### Young's modulus, bulk modulus and Debye temperature in crystals of four elements

Here we look at 18 crystals of four elements. The table shows their Young's modulus, bulk modulus and Debye temperature. We calculated these values with EAM, using LAMMPS 22 Jul 2025. The mean atomic mass was not computed by the program. It is simply worked out from the formula.

| crystal | Young's modulus (GPa) | mean atomic mass (u) | bulk modulus (GPa) | elastic Debye temperature (K) |
|---|---|---|---|---|
| Fe2NiCu4Pt (Amm2) | 131 | 77.5 | 138.78 | 310.0 |
| Fe4NiPd2Pt (C2/m) | 139 | 86.2 | 157.58 | 305.9 |
| CoNiCuPd (Pmm2) | 128 | 71.9 | 144.28 | 320.7 |
| Co4NiCu5Pt2 (Pmm2) | 150 | 83.5 | 161.87 | 318.9 |
| Co2Cu4PdPt (P4mm) | 127 | 84.2 | 134.99 | 295.5 |
| CoNiCuPt (Pmmm) | 159 | 94.1 | 188.81 | 309.3 |
| Fe2Co5NiPt8 (I-42m) | 173 | 126.6 | 220.58 | 281.1 |
| FeCoNiPd (P2/m) | 140 | 70.0 | 156.12 | 339.7 |
| Fe8Co4Ni3Pd (Pmm2) | 118 | 60.3 | 141.76 | 332.4 |
| Zr3Al3NiCu2 (P-62m) | 86 | 60.0 | 119.45 | 300.2 |
| CoCuPdPt (Pmmm) | 157 | 106.0 | 198.53 | 293.2 |
| Co3NiPdPt (Pmm2) | 157 | 89.5 | 191.23 | 316.9 |
| Fe2CoNi4Pt (Pmm2) | 163 | 75.1 | 172.68 | 349.4 |
| CoNi2PdPt (Pm) | 156 | 95.6 | 190.17 | 306.9 |
| Fe2Ni2PdPt3 (Cmmm) | 150 | 115.1 | 205.11 | 274.7 |
| Al2Co3Ni2Cu3 (Pm) | 110 | 53.9 | 97.33 | 345.2 |
| Co2Ni6Pd3Pt (Pmm2) | 154 | 82.0 | 177.22 | 328.2 |
| Fe2Co2Ni3Pd (Pmm2) | 146 | 64.0 | 151.92 | 360.7 |

A pattern appears when we sort by bulk modulus. As the bulk modulus becomes higher, the Young's modulus mostly becomes higher. Some crystals may break the pattern. The trend has exceptions, and Fe2Ni2PdPt3 and Fe2CoNi4Pt are one example. Fe2Ni2PdPt3 has a higher bulk modulus than Fe2CoNi4Pt (205.11 GPa versus 172.68 GPa). Still, the Young's modulus of Fe2Ni2PdPt3 is lower (150 GPa versus 163 GPa). Some crystals contain platinum. There are 12 of them. On average, their Young's modulus is 151 GPa. For the others, the average is 121 GPa.